So far, 6 crystals that contain platinum have been calculated with r2SCAN in the unnamed plane-wave code, and their degrees of spin polarisation near the Fermi level are listed in the table. These results rest on structures relaxed earlier with PBEsol. Unlike the other columns, the mean atomic mass comes from the formula and not from the calculations.

\begin{tabular}{lrrr}
\hline
crystal & structure & degree of spin polarisation (\%) & mean atomic mass (u) \\
\hline
ZrCo2Pt2 & I4/mmm & 36 & 120 \\
Co3Pt3Mo2 & Pmmm & 43 & 119 \\
EuAlPtGe2 & Imm2 & 34 & 104 \\
EuAlGa2Pt & Imm2 & 31 & 103 \\
EuZn2AlPt & Imm2 & 25 & 101 \\
V2Pd3PtGe2 & Pm & 52 & 95 \\
\hline
\end{tabular}

Here, mean atomic mass seems unrelated to degree of spin polarisation near the Fermi level.